What follows are the calculated change in volume per atom, density of states near the Fermi level and distance to the site's neighbours of 10 point defects in crystals that contain vanadium. The method was PBEsol, and the program was VASP 6.6.1.

```json
[
  {"crystal": "ZrV2", "crystal structure": "cubic Laves", "defect": "Ta-doped, cell of 24 atoms", "change in volume (%)": -0.987, "DOS within 0.4 eV of the Fermi level (states/eV per atom)": 1.68, "mean distance to neighbours (Å)": 2.99},
  {"crystal": "TaV2", "crystal structure": "cubic Laves", "defect": "Hf-doped, cell of 24 atoms", "change in volume (%)": 0.838, "DOS within 0.4 eV of the Fermi level (states/eV per atom)": 1.37, "mean distance to neighbours (Å)": 2.99},
  {"crystal": "ScVSi2S2", "crystal structure": "P4mm", "defect": "In-doped, cell of 24 atoms", "change in volume (%)": 3.261, "DOS within 0.4 eV of the Fermi level (states/eV per atom)": 0.47, "mean distance to neighbours (Å)": 2.70},
  {"crystal": "TiVSi2", "crystal structure": "Cmmm", "defect": "Mn-doped, cell of 32 atoms", "change in volume (%)": -0.452, "DOS within 0.4 eV of the Fermi level (states/eV per atom)": 0.72, "mean distance to neighbours (Å)": 2.62},
  {"crystal": "VO2", "crystal structure": "P4_2/mnm", "defect": "12.5% Bi", "change in volume (%)": 7.017, "DOS within 0.4 eV of the Fermi level (states/eV per atom)": 0.44, "mean distance to neighbours (Å)": 2.23},
  {"crystal": "TaVC2", "crystal structure": "R-3m", "defect": "25% W", "change in volume (%)": 1.916, "DOS within 0.4 eV of the Fermi level (states/eV per atom)": 0.41, "mean distance to neighbours (Å)": 2.15},
  {"crystal": "VWN2", "crystal structure": "P-6m2", "defect": "11.1% Co", "change in volume (%)": 0.029, "DOS within 0.4 eV of the Fermi level (states/eV per atom)": 0.44, "mean distance to neighbours (Å)": 2.13},
  {"crystal": "Ti3VAl2C2", "crystal structure": "P3m1", "defect": "12.5% N", "change in volume (%)": -0.564, "DOS within 0.4 eV of the Fermi level (states/eV per atom)": 0.46, "mean distance to neighbours (Å)": 2.04},
  {"crystal": "VAgSeO", "crystal structure": "Pmm2", "defect": "25% N", "change in volume (%)": -0.676, "DOS within 0.4 eV of the Fermi level (states/eV per atom)": 0.49, "mean distance to neighbours (Å)": 1.83},
  {"crystal": "VPbO3", "crystal structure": "P4mm", "defect": "4.17% N", "change in volume (%)": -1.017, "DOS within 0.4 eV of the Fermi level (states/eV per atom)": 0.40, "mean distance to neighbours (Å)": 1.65}
]
```

Among the crystals, 3 contain oxygen. Their mean distance to the site's neighbours is 1.90 Å, compared with 2.52 Å for the others. As a rule, the density of states near the Fermi level is higher where the distance to the site's neighbours is larger. The tendency does not hold for VO2 with 12.5% Bi and VAgSeO with 25% N. Of the two, VO2 with 12.5% Bi has the larger distance to the site's neighbours, at 2.23 Å compared with 1.83 Å. But its density of states near the Fermi level of 0.44 states/eV per atom is lower than the 0.49 states/eV per atom of VAgSeO with 25% N.